### Computed mean nearest-neighbour distance and density for a set of crystals that contain yttrium

The following table contains calculated values of mean nearest-neighbour distance and density for 7 crystals that contain yttrium. The calculations were carried out in GPAW with PBEsol. The column of mean atomic mass was not produced by the calculations. It is simply worked out from the formula.

```
crystal           structure  mean atomic mass (u)  mean nearest-neighbour distance (Å)  density (g/cm³)
YB12                  Fm-3m                    17                                 1.79             3.50
YSc2InN4              I-4m2                    44                                 2.24             5.90
LaYO3      cubic perovskite                    55                                 2.31             5.92
YAlSe3                 R-3c                    71                                 2.57             5.27
KYCdAs2              Cmc2_1                    78                                 2.84             5.00
YTaGa2As2              F222                    93                                 2.73             8.68
LaYMgOs               F-43m                   111                                 3.10             8.03
```

In general, the mean nearest-neighbour distance tends to be larger where the mean atomic mass is higher. This is a tendency, not a strict rule. An exception to this tendency is formed by YTaGa2As2 and KYCdAs2. The mean atomic mass of YTaGa2As2 is higher (93 u against 78 u), yet its mean nearest-neighbour distance (2.73 Å) is smaller than that of KYCdAs2 (2.84 Å). Of all crystals in the table, LaYMgOs has the largest mean nearest-neighbour distance, 3.10 Å, while YB12 has the smallest mean nearest-neighbour distance, 1.79 Å. These results do not indicate whether each crystal can be made. Some of the crystals have so far been described only on paper.